# Calculated outward shift of the neighbours and defect formation energy across magnesium vacancies

The values of outward shift of the neighbours and defect formation energy in the table come from PBE calculations in Quantum ESPRESSO 7.5 on 7 magnesium vacancies.

```
crystal    crystal structure                                                                  defect  mean outward shift of neighbours (Å)  defect formation energy (eV)
MgCdS2                  R-3m                                            Mg vacancy, cell of 27 atoms                                   0.2                          4.69
MgZnF4                  Cmmm     Mg vacancy, −2% biaxial strain in the (001) plane, cell of 23 atoms                                   0.1                         11.73
MgZn3O4                   Pm                                            Mg vacancy, cell of 31 atoms                                   0.2                          7.93
Sr3Mg2Zr3              P-4m2                              Mg vacancy (8-fold site), cell of 31 atoms                                  -0.1                          1.20
MgZnO2                  R-3m  Mg vacancy, −1.6% biaxial strain in the (0001) plane, cell of 27 atoms                                   0.2                          6.91
Mg2TiGeO6                 R3                              Mg vacancy (site 2 of 2), cell of 39 atoms                                   0.1                          8.52
MgF2                P4_2/mnm                                            Mg vacancy, cell of 23 atoms                                   0.2                          1.97
```

The table places the Mg vacancy in MgZnF4 at the top in defect formation energy, with 11.73 eV, and the Mg vacancy in Sr3Mg2Zr3 at the bottom, with 1.20 eV. The outward shift of the neighbours does not follow the defect formation energy in any clear way here. Averaged over the 3 crystals that contain zinc, the defect formation energy comes to 8.86 eV, against 4.09 eV for the rest. Defect energies refer to neutral defects, with atoms exchanged with the pure elements.